Films with (110) faces and their work function, mean nearest-neighbour distance, density of states near the Fermi level and surface energy

The following table gives calculated values for the work function, mean nearest-neighbour distance, density of states near the Fermi level and surface energy of 10 films with (110) faces. All values come from PBEsol calculations performed in VASP.

| crystal | crystal structure | film | work function (eV) | mean nearest-neighbour distance (Å) | DOS within 0.2 eV of the Fermi level (states/eV per atom) | surface energy (J/m²) |
|---|---|---|---|---|---|---|
| Al2CoIr(110) | Heusler | 6.2 Å | 4.97 | 2.489 | 0.732 | 2.289 |
| VIr(110) | P4/mmm | 7.7 Å | 4.92 | 2.594 | 1.330 | 3.388 |
| NiCu(110) | P4/nmm | 5.3 Å | 4.91 | 2.430 | 1.297 | 2.273 |
| Si(110) | I4_1/amd | 21.9 Å | 4.80 | 2.462 | 0.387 | 1.339 |
| InNi(110) | CsCl type | 6.6 Å | 4.52 | 2.630 | 0.645 | 1.093 |
| WSi2(110) | I4/mmm | 4.5 Å | 4.46 | 2.533 | 0.711 | 2.503 |
| YSb(110) | rock salt | 10.8 Å | 4.07 | 3.015 | 0.340 | 1.189 |
| HfTiCN(110) | P4/mmm | 6.7 Å | 3.15 | 2.142 | 0.274 | 1.559 |
| La(110) | fcc | 10.9 Å | 2.89 | 3.527 | 1.524 | 0.923 |
| LiMgSb(110) | half-Heusler | 15.6 Å | 2.82 | 2.710 | 0.148 | 0.407 |

As a rule, those crystals whose surface energy is higher also have a work function that is larger. Not every crystal fits. HfTiCN(110) has a higher surface energy than InNi(110) (1.559 J/m² against 1.093 J/m²), but a smaller work function (3.15 eV against 4.52 eV). A further counterexample is provided by WSi2(110) and NiCu(110). Although the surface energy of WSi2(110) is higher (2.503 J/m² against 2.273 J/m²), its work function is smaller, at 4.46 eV as opposed to 4.91 eV for NiCu(110). At the upper end of the range of surface energies stands VIr(110) with 3.388 J/m², and at the lower end LiMgSb(110) with 0.407 J/m².